### Ionisation energy and mean nearest-neighbour distance of single layers

The table lists ionisation energy and mean nearest-neighbour distance for 9 single layers, calculated with LDA in CP2K.

\begin{tabular}{lrr}
\hline
crystal & ionisation energy (eV) & mean nearest-neighbour distance (Å) \\
\hline
GaSbTe2Se & 5.26 & 2.78 \\
Bi3SbTe4Se2 & 5.52 & 2.92 \\
GeSb2Te4 & 5.05 & 2.94 \\
Sn3Te2S4 & 6.06 & 2.62 \\
Sn2BiSb3Te8 & 5.10 & 3.02 \\
GePbS2 & 4.56 & 2.47 \\
Sc2SnTe4 & 5.23 & 2.91 \\
BiSbTe2Se & 5.30 & 2.95 \\
SbI3 & 6.30 & 3.01 \\
\hline
\end{tabular}

Ionisation energy and mean nearest-neighbour distance show no clear relation in this table. SbI3 has the highest ionisation energy in the table (6.30 eV), GePbS2 the lowest (4.56 eV).